**Crystals of three elements: minimum direct gaps**

Using VASP 6.6.1 with G0W0@PBEsol, the minimum direct gaps were calculated for 13 crystals of three elements, and the results are collected below. The structures used here are those obtained from an earlier relaxation with r2SCAN+rVV10. Mean atomic mass is included as a quantity fixed by the formula, independent of the calculations.

| crystal | minimum direct gap (eV) | mean atomic mass (u) |
|---|---|---|
| Pb2TeSe (Pmn2_1) | 0.9 | 155 |
| Ge2Bi2Te5 (P-3m1) | 0.9 | 133 |
| W2TeSe3 (P3m1) | 1.5 | 122 |
| InGeTe3 (P-31m) | 1.1 | 114 |
| Sn2TeSe (Pmn2_1) | 1.0 | 111 |
| Ge3PbSe4 (Pm) | 1.2 | 93 |
| WMo3Se8 (Pmm2) | 1.6 | 92 |
| GeSnSe2 (Pmn2_1) | 1.2 | 87 |
| Ge3PbS4 (Pm) | 1.6 | 69 |
| HfSnO3 (R-3) | 4.6 | 69 |
| WMo3S8 (Pmm2) | 2.0 | 61 |
| Ge2OF2 (C2/m) | 4.9 | 40 |
| AlBN2 (Pmm2) | 4.3 | 16 |

Of the crystals listed, 5 contain tellurium. Their mean minimum direct gap is 1.1 eV, while that of the others is 2.7 eV. Crystals with a larger minimum direct gap tend to have a lower mean atomic mass. The tendency does not hold for W2TeSe3 and Sn2TeSe. Although W2TeSe3 has a larger minimum direct gap (1.5 eV, against 1.0 eV for Sn2TeSe), its mean atomic mass of 122 u is higher than the 111 u of Sn2TeSe.